The table below lists the elastic constant C33, shear modulus, elastic constant C11 and mean nearest-neighbour distance of 7 crystals of space group P-6m2 that contain tin, all calculated with r2SCAN in VASP 6.6.1.

| crystal | C33 (GPa) | shear modulus (GPa) | C11 (GPa) | mean nearest-neighbour distance (Å) |
|---|---|---|---|---|
| Sn2SbCl | 50 | 12.69 | 54.8 | 3.1034 |
| BaAlSn | 59 | 30.81 | 96.5 | 3.0343 |
| KSn2AsBr2 | 61 | 12.40 | 39.5 | 3.0957 |
| CsSn2AsBr2 | 61 | 12.13 | 38.4 | 3.1849 |
| Sn2SbBr | 62 | 14.64 | 51.4 | 3.1335 |
| KSnPBr2 | 64 | 12.51 | 46.4 | 2.7846 |
| SiSn | 149 | 41.73 | 127.6 | 2.4853 |

In general, the shear modulus and the elastic constant C11 go up together, although not in every case. This does not hold for Sn2SbBr and Sn2SbCl, though: the shear modulus of Sn2SbBr is higher (14.64 GPa compared with 12.69 GPa), yet its elastic constant C11 is lower than that of Sn2SbCl (51.4 GPa compared with 54.8 GPa). Looking at the shear modulus, the two ends are SiSn (41.73 GPa) and CsSn2AsBr2 (12.13 GPa).